# Survey of work function and density of states near the Fermi level in films with (100) faces

This table brings together the work function and density of states near the Fermi level of 12 films with (100) faces. The numbers come from calculations with r2SCAN+SOC in the unnamed plane-wave code. We took structures that had already been relaxed with r2SCAN.

```
crystal        crystal structure    film  work function (eV)  DOS within 0.2 eV of the Fermi level (states/eV per atom)
BaSi(100)                   Cmcm   4.9 Å                2.35                                                        1.1
Hf2Si(100)                I4/mcm  13.0 Å                2.89                                                        0.6
KHg2(100)                   Imma  10.2 Å                2.99                                                        0.5
La4InTe3(100)             I4/mmm  16.0 Å                3.05                                                        0.4
Zr2Sb(100)                I4/mmm  10.2 Å                3.56                                                        1.0
Nb8Au(100)                I4/mmm   4.8 Å                3.60                                                        0.8
TiWO4(100)                 I-4m2   5.8 Å                4.49                                                        0.5
W2MoSi6(100)                C2/m  15.6 Å                4.58                                                        0.3
TiTaSi4(100)                Amm2   7.1 Å                4.76                                                        0.4
Rh2Ru5(100)                 C2/m   8.8 Å                4.76                                                        1.2
TiAu4(100)                  I4/m  12.9 Å                5.08                                                        0.5
MgPd2Pt5(100)             I4/mmm   5.8 Å                5.08                                                        1.2
```

There is no clear link between the density of states near the Fermi level and the work function in these results. The mean work function is 4.78 eV among the 3 crystals that contain titanium and 3.65 eV among the rest.